For 10 crystals that contain aluminium, the density, density of states near the Fermi level and mean nearest-neighbour distance given below were calculated with PBE using GPAW. Whether every crystal listed here can actually be made is not settled by these calculations, and some are purely hypothetical.

```json
[
  {"crystal": "Zr2Al3Sn3 (P-4m2)", "density (g/cm³)": 6.2, "DOS within 0.2 eV of the Fermi level (states/eV per atom)": 0.529, "mean nearest-neighbour distance (Å)": 3.04},
  {"crystal": "Al2In (CdI2 type)", "density (g/cm³)": 4.6, "DOS within 0.2 eV of the Fermi level (states/eV per atom)": 0.438, "mean nearest-neighbour distance (Å)": 2.93},
  {"crystal": "ScZnAlPd (F-43m)", "density (g/cm³)": 6.2, "DOS within 0.2 eV of the Fermi level (states/eV per atom)": 0.429, "mean nearest-neighbour distance (Å)": 2.77},
  {"crystal": "YAlNi (P-62m)", "density (g/cm³)": 5.3, "DOS within 0.2 eV of the Fermi level (states/eV per atom)": 0.772, "mean nearest-neighbour distance (Å)": 2.70},
  {"crystal": "AlCu2Mo (P4/mmm)", "density (g/cm³)": 7.7, "DOS within 0.2 eV of the Fermi level (states/eV per atom)": 0.309, "mean nearest-neighbour distance (Å)": 2.58},
  {"crystal": "Al2CuPt (P3m1)", "density (g/cm³)": 8.6, "DOS within 0.2 eV of the Fermi level (states/eV per atom)": 0.387, "mean nearest-neighbour distance (Å)": 2.56},
  {"crystal": "AlNiCuW (P4mm)", "density (g/cm³)": 10.5, "DOS within 0.2 eV of the Fermi level (states/eV per atom)": 0.535, "mean nearest-neighbour distance (Å)": 2.54},
  {"crystal": "Al5Ni2Cu3 (P4/mmm)", "density (g/cm³)": 5.7, "DOS within 0.2 eV of the Fermi level (states/eV per atom)": 0.226, "mean nearest-neighbour distance (Å)": 2.54},
  {"crystal": "AlNi (WC type)", "density (g/cm³)": 5.7, "DOS within 0.2 eV of the Fermi level (states/eV per atom)": 0.394, "mean nearest-neighbour distance (Å)": 2.49},
  {"crystal": "Ti4AlInC2 (P-6m2)", "density (g/cm³)": 5.1, "DOS within 0.2 eV of the Fermi level (states/eV per atom)": 0.329, "mean nearest-neighbour distance (Å)": 2.33}
]
```

Of all entries, AlNiCuW has the highest density (10.5 g/cm³) and Al2In has the lowest (4.6 g/cm³). Sorting the crystals by density gives no clear pattern in their mean nearest-neighbour distance.